### Crystals of space group I-4m2: elastic constant C13, lattice parameter a and longitudinal speed of sound

This entry collects the elastic constant C13, lattice parameter a and longitudinal speed of sound of 15 crystals of space group I-4m2. The values are results of PET-OMat-S+D3(BJ) calculations performed with UPET 0.3.1.

| crystal | C13 (GPa) | a (Å) | longitudinal speed of sound (km/s) |
|---|---|---|---|
| Zn2HgTe2Se | 41 | 4.3034 | 3.40 |
| Cs5SrCaP3 | 11 | 5.4173 | 3.03 |
| Al5Sb2P3 | 56 | 4.0431 | 5.95 |
| GaIn2N3 | 115 | 3.4138 | 5.83 |
| GaIn2P3 | 54 | 4.0511 | 5.05 |
| ZnHg2Se3 | 46 | 4.2175 | 3.21 |
| Al2InAs2P | 55 | 4.0511 | 5.33 |
| NbAlO4 | 115 | 3.8231 | 7.67 |
| GaIn2As3 | 45 | 4.2160 | 4.14 |
| Zn2CdTe2Se | 40 | 4.2913 | 3.71 |
| GaIn2Sb3 | 36 | 4.5321 | 3.58 |
| ZnHg2S3 | 55 | 4.0206 | 3.62 |
| Zn5Te3Se2 | 43 | 4.1958 | 3.89 |
| ZnCd2Te3 | 37 | 4.4912 | 3.27 |
| MgZn2Te2Se | 39 | 4.2630 | 3.84 |

At the upper end of the range in longitudinal speed of sound stands NbAlO4, with 7.67 km/s. At the lower end stands Cs5SrCaP3, with 3.03 km/s. As a rule, the lattice parameter a and the longitudinal speed of sound move in opposite directions in this table, although individual crystals may depart from this. The tendency does not hold for GaIn2As3 and ZnHg2S3. With a lattice parameter a of 4.2160 Å, GaIn2As3 lies above ZnHg2S3 at 4.0206 Å, yet the longitudinal speed of sound of GaIn2As3 is higher, with 4.14 km/s against 3.62 km/s. The same irregularity appears in the comparison of GaIn2Sb3 with ZnHg2Se3. Here the lattice parameter a of GaIn2Sb3 (4.5321 Å) is larger than that of ZnHg2Se3 (4.2175 Å), and yet the longitudinal speed of sound of GaIn2Sb3 is higher, 3.58 km/s against 3.21 km/s. Taking separately the 3 crystals that contain aluminium, one obtains a mean longitudinal speed of sound of 6.32 km/s. The remaining crystals give 3.88 km/s. Although the lattice parameter a of Al5Sb2P3 (4.0431 Å) is close to that of ZnHg2S3 (4.0206 Å), their longitudinal speeds of sound differ markedly: 5.95 km/s against 3.62 km/s.